The following table reports the mean nearest-neighbour distance, Young's modulus and bulk modulus of 17 crystals of three elements. All values were computed at the PBEsol level with VASP.

| crystal | mean nearest-neighbour distance (Å) | Young's modulus (GPa) | bulk modulus (GPa) |
|---|---|---|---|
| ZrNi2Sn (Heusler) | 2.70 | 143.47 | 165.1 |
| CoNiCu2 (Pmmm) | 2.45 | 190.85 | 195.1 |
| AlGa2P3 (I-4m2) | 2.36 | 126.74 | 85.6 |
| NaIrS2 (P-3m1) | 2.51 | 103.18 | 77.9 |
| Al2SbP (R-3m) | 2.61 | 71.73 | 83.3 |
| LiInTe2 (I-42d) | 2.75 | 27.38 | 26.1 |
| AlSbN2 (R-3m) | 2.19 | 175.43 | 179.8 |
| WGeO4 (I4_1md) | 1.97 | 217.20 | 99.8 |
| CdSnSe2 (R-3m) | 2.87 | 64.54 | 62.9 |
| GeTeO4 (Cmmm) | 1.96 | 202.09 | 186.2 |
| Hg4TeS3 (P-4m2) | 2.59 | 36.19 | 54.4 |
| Nb6AlIr (Pm-3) | 2.61 | 248.91 | 205.5 |
| NbSiC2 (P-4m2) | 1.96 | 127.17 | 197.9 |
| Sc3GaN (Pm-3m) | 2.35 | 222.77 | 119.9 |
| SiGeO4 (Cmmm) | 1.81 | 413.35 | 262.5 |
| Cs3KI4 (Pm-3m) | 3.77 | 12.28 | 10.4 |
| GaInO2 (R-3m) | 2.07 | 191.01 | 144.8 |

Crystals with a higher Young's modulus tend to have a higher bulk modulus as well. Not all crystals follow this pattern. The Young's modulus is higher for WGeO4 (217.20 GPa) than for NbSiC2 (127.17 GPa), whereas the bulk modulus of WGeO4 (99.8 GPa) is lower than that of NbSiC2 (197.9 GPa).

The trend is also broken by Sc3GaN relative to CoNiCu2: despite a higher Young's modulus (222.77 GPa versus 190.85 GPa), Sc3GaN shows a bulk modulus of 119.9 GPa, which is lower than the 195.1 GPa of CoNiCu2. Those 3 crystals that contain germanium show a mean bulk modulus of 182.8 GPa, whereas the others show 114.9 GPa.